**Volume per atom and Young's modulus of crystals of space group Imm2**

The table lists the volume per atom and Young's modulus of 10 crystals of space group Imm2. All values were calculated with Stillinger-Weber in LAMMPS 22 Jul 2025.

\begin{tabular}{lrr}
\hline
crystal & volume per atom (Å³) & Young's modulus (GPa) \\
\hline
Zn3SeS2 & 21.02 & 86 \\
Zn5Te2SeS2 & 23.89 & 77 \\
Zn4CdTeSe4 & 24.82 & 74 \\
Cd4HgS5 & 24.89 & 94 \\
Zn4HgTeSe4 & 24.96 & 72 \\
Cd3SeS2 & 25.75 & 93 \\
Hg3SeS2 & 26.08 & 60 \\
Zn5Te4Se & 27.20 & 65 \\
Zn4HgTe5 & 29.38 & 51 \\
CdHg2Te2S & 30.59 & 49 \\
\hline
\end{tabular}

No crystal in the table has a Young's modulus above that of Cd4HgS5, which is 94 GPa. No crystal has one below that of CdHg2Te2S, which is 49 GPa. Compare the Young's modulus with the volume per atom. Where the Young's modulus is higher, the volume per atom tends to be smaller.

Compare Cd3SeS2 with Zn4CdTeSe4. Cd3SeS2 has a Young's modulus of 93 GPa, Zn4CdTeSe4 one of 74 GPa. Still, Cd3SeS2 has a larger volume per atom, with 25.75 Å³ against 24.82 Å³. Split the table into two groups. The 6 crystals that contain tellurium have a mean Young's modulus of 65 GPa. The rest have a mean of 83 GPa. The Young's modulus has no steady trend in the series Zn3SeS2 86 GPa, Cd3SeS2 93 GPa, Hg3SeS2 60 GPa. Here one element is replaced by heavier members of its group.